## Computed electron affinity, ionisation energy and surface energy: films with (10-10) faces

For 11 films with (10-10) faces, the electron affinity, ionisation energy and surface energy were calculated with PBEsol. The calculations were run in GPAW, and the results are collected in the table.

| crystal | crystal structure | film | electron affinity (eV) | ionisation energy (eV) | surface energy (J/m²) |
|---|---|---|---|---|---|
| Sr2MgH6(10-10) | P-3m1 | 14.1 Å | 1.18 | 2.8 | 0.7 |
| Sn3Te2Se(10-10) | P-3m1 | 11.3 Å | 4.31 | 4.3 | 0.4 |
| CuI(10-10) | wurtzite | 14.5 Å | 3.21 | 4.6 | 0.2 |
| RhAgO2(10-10) | P6_3/mmc | 10.6 Å | 4.67 | 4.7 | 1.1 |
| Mg6Te5Se(10-10) | P-3m1 | 10.7 Å | 4.71 | 4.8 | 0.7 |
| HgSe(10-10) | wurtzite | 7.5 Å | 4.73 | 5.3 | 0.2 |
| SiC(10-10) | NiAs type | 5.0 Å | 5.77 | 5.8 | 2.9 |
| Al2S3(10-10) | R-3c | 7.0 Å | 4.10 | 6.3 | 0.6 |
| CsICl2(10-10) | R-3m | 3.6 Å | 3.73 | 6.6 | 0.1 |
| Ca2PbF6(10-10) | P-3m1 | 6.8 Å | 2.19 | 6.8 | 0.6 |
| GaF3(10-10) | R-3c | 4.3 Å | 5.67 | 9.9 | 0.5 |

Of all crystals in the table, CsICl2(10-10) has the lowest surface energy (0.1 J/m²) and SiC(10-10) the highest (2.9 J/m²). Between surface energy and electron affinity, no clear connection can be made out for these crystals.